For 10 crystals of three elements, the table gives the Drude plasma energy and basal-plane product of resistivity and mean free path. These are calculated values, obtained with r2SCAN in the unnamed code. Before these calculations, the structures were relaxed with a different method, PBEsol.

```
crystal   structure  Drude plasma energy (eV)  basal-plane product of resistivity and mean free path (×10⁻¹⁶ Ω m²)
LaSiGe     P6_3/mmc                      6.11                                                                  7.9
TiTaIr2      P4/mmm                      5.35                                                                  9.0
CdCuSi     P6_3/mmc                      8.33                                                                  9.2
TiNbRu2      P4/mmm                      4.84                                                                  9.3
Ta2NbRu3     P4/mmm                      4.67                                                                 10.8
TiCoCu2        P4mm                      3.57                                                                 11.2
Ti2NbRu3     P4/mmm                      4.09                                                                 12.2
TiMoC           R3m                      3.37                                                                 14.9
NbAlRu2      P4/mmm                      3.96                                                                 16.7
LaCuSi     P6_3/mmc                      2.31                                                                 33.4
```

The Drude plasma energy ranges from 2.31 eV for LaCuSi up to 8.33 eV for CdCuSi. As a rule of thumb, a larger basal-plane product of resistivity and mean free path goes with a lower Drude plasma energy in this table, with some exceptions. CdCuSi and LaSiGe go against the tendency. Although the basal-plane product of resistivity and mean free path of CdCuSi is larger (9.2 ×10⁻¹⁶ Ω m² versus 7.9 ×10⁻¹⁶ Ω m²), its Drude plasma energy is higher than that of LaSiGe (8.33 eV versus 6.11 eV). CdCuSi and TiNbRu2 have nearly the same basal-plane product of resistivity and mean free path, 9.2 ×10⁻¹⁶ Ω m² and 9.3 ×10⁻¹⁶ Ω m², but clearly different Drude plasma energies: 8.33 eV and 4.84 eV.